The table lists the density of states near the Fermi level, density and formation energy of 12 crystals that contain silver, calculated with r2SCAN in the unnamed code.

```
crystal                DOS within 0.2 eV of the Fermi level (states/eV per atom)  density (g/cm³)  formation energy (eV/atom)
CuAgSn (R3m)                                                               0.317            8.753                        0.23
CoAgGe2 (Pmn2_1)                                                           0.458            7.919                        0.20
Cu2AgIr (P3m1)                                                             0.630           12.883                        0.18
CuAgSn8 (C222)                                                             0.399            7.506                        0.13
CuAgSn (half-Heusler)                                                      0.346            8.392                        0.09
AgSnBi (R-3m)                                                              0.268            8.193                        0.08
Ag5Sn (C2)                                                                 0.276            9.986                        0.01
AlAg5 (P-62m)                                                              0.254            9.303                       −0.03
In2Ag (antifluorite)                                                       0.348            7.745                       −0.06
Al2NiAg (Heusler)                                                          0.220            6.619                       −0.25
Al3Ni2Ag (P4/mmm)                                                          0.306            6.425                       −0.46
Y2AgAuSb4 (P-4m2)                                                          0.230            8.246                       −0.73
```

Of the crystals listed, CuAgSn (R3m) has the highest formation energy, 0.23 eV/atom, and Y2AgAuSb4 has the lowest, −0.73 eV/atom. Sorted by formation energy, the crystals fall roughly into the same order by density of states near the Fermi level. A higher formation energy usually comes with a higher density of states near the Fermi level.

Compare CuAgSn (R3m) (formation energy 0.23 eV/atom, density of states near the Fermi level 0.317 states/eV per atom) with CuAgSn8 (formation energy 0.13 eV/atom, density of states near the Fermi level 0.399 states/eV per atom). The formation energy is higher for CuAgSn (R3m), but the density of states near the Fermi level is lower, contrary to the tendency. A further case is given by AgSnBi, whose formation energy is 0.08 eV/atom and thus higher than that of In2Ag (−0.06 eV/atom). Its density of states near the Fermi level, however, is lower: 0.268 states/eV per atom for AgSnBi against 0.348 states/eV per atom for In2Ag. Of the crystals in the table, 4 contain copper. Their mean formation energy is 0.16 eV/atom, against −0.15 eV/atom for the remaining crystals.